Crystals of three elements and their Young's modulus, elastic constant C12, volume per atom and formation energy

Below are Young's modulus, elastic constant C12, volume per atom and formation energy of 11 crystals of three elements, calculated with PET-OMat-S using UPET.

```
crystal   structure  Young's modulus (GPa)  C12 (GPa)  volume per atom (Å³)  formation energy (eV/atom)
TaMoN2          P-6                 329.65      282.0                11.170                       −0.81
Ni3IrSi2      P-3m1                 175.21      214.9                11.626                       −0.49
Ni2PtRu        R-3m                 272.86      164.9                12.922                        0.04
Nb2CrCo3   P6_3/mmc                 250.14      133.1                12.948                       −0.15
TaMoB4        P-6m2                 492.56      112.5                 9.513                       −0.51
CuAuAs       P4/nmm                  31.33       83.8                17.239                        0.15
ThAl4C4        I4/m                 235.38       80.2                12.674                       −0.24
NbFeN2        P-4m2                  66.49       38.0                11.731                       −0.44
Sr3BiP        P-6m2                  15.56       30.5                43.384                       −0.77
ZrWTe8         P422                  41.03       13.2                30.356                       −0.28
ScAlCl6         R-3                  55.92        0.2                23.308                       −1.91
```

As a rule, the entries with a higher Young's modulus are those with a smaller volume per atom. Compare Ni2PtRu with Ni3IrSi2. Ni2PtRu has the higher Young's modulus, 272.86 GPa against 175.21 GPa, and still its volume per atom of 12.922 Å³ is larger than the 11.626 Å³ of Ni3IrSi2.